**Density, elastic constant C12 and volume per atom in crystals that contain tin**

This table gives calculated values of the density, elastic constant C12 and volume per atom for 10 crystals that contain tin. The calculations were carried out with rigid-ion Morse in LAMMPS.

| crystal | density (g/cm³) | C12 (GPa) | volume per atom (Å³) |
|---|---|---|---|
| Sc2Sn2O7 (Fd-3m) | 5.4 | 64.5 | 12.174 |
| GeSnO4 (P-42_1m) | 6.6 | 189.2 | 10.629 |
| CoSnO3 (R3c) | 6.7 | 107.5 | 11.238 |
| SnSiO4 (P-42_1m) | 5.8 | 169.1 | 10.079 |
| Sr2ZrSnO6 (Fm-3m) | 5.7 | 84.5 | 13.914 |
| Ba6SiSnO10 (I-42m) | 5.8 | 31.4 | 17.938 |
| Sc2ZnSnO6 (P-6m2) | 5.0 | 321.8 | 12.297 |
| BaSrZrSnO6 (P4/mmm) | 6.2 | 85.2 | 14.188 |
| TiCoNiSnO6 (R3) | 5.8 | 122.1 | 10.921 |
| BaSnO3 (cubic perovskite) | 7.2 | 97.5 | 14.041 |

Crystals with a higher elastic constant C12 tend to have a smaller volume per atom, although the relation is not strict. A case that does not fit is that of Sc2ZnSnO6 and TiCoNiSnO6. The elastic constant C12 is 321.8 GPa for Sc2ZnSnO6 and 122.1 GPa for TiCoNiSnO6, and the volume per atom is 12.297 Å³ and 10.921 Å³, so the crystal with the higher elastic constant C12 here has the larger volume per atom. BaSnO3 also departs from the tendency. Its elastic constant C12 of 97.5 GPa is higher than the 64.5 GPa of Sc2Sn2O7, yet its volume per atom, 14.041 Å³, is larger than that of Sc2Sn2O7, which is 12.174 Å³.